Calculated mean nearest-neighbour distance and energy above the bulk for single layers

Using GPAW 26.7.0 and PBE+D3(BJ), we determined the mean nearest-neighbour distance and energy above the bulk of 8 single layers. The table summarizes these results.

\begin{tabular}{lrr}
\hline
crystal & mean nearest-neighbour distance (Å) & energy above the bulk (J/m²) \\
\hline
ZrHfTeO3 & 2.1808 & 0.383 \\
Sn4Se3S5 & 2.6138 & 0.332 \\
Sc2BiSbTe2Se4 & 2.7995 & 0.547 \\
ReMoS4 & 2.3894 & 0.578 \\
MoTe4Br & 2.7716 & 0.413 \\
Fe2TeSe & 2.4390 & 0.556 \\
TaAsBr & 2.6132 & 0.628 \\
ZnSnSe2 & 2.5627 & 0.361 \\
\hline
\end{tabular}

The mean nearest-neighbour distance ranged from 2.1808 Å for ZrHfTeO3 to 2.7995 Å for Sc2BiSbTe2Se4. The energy above the bulk and the mean nearest-neighbour distance did not follow each other in any evident way.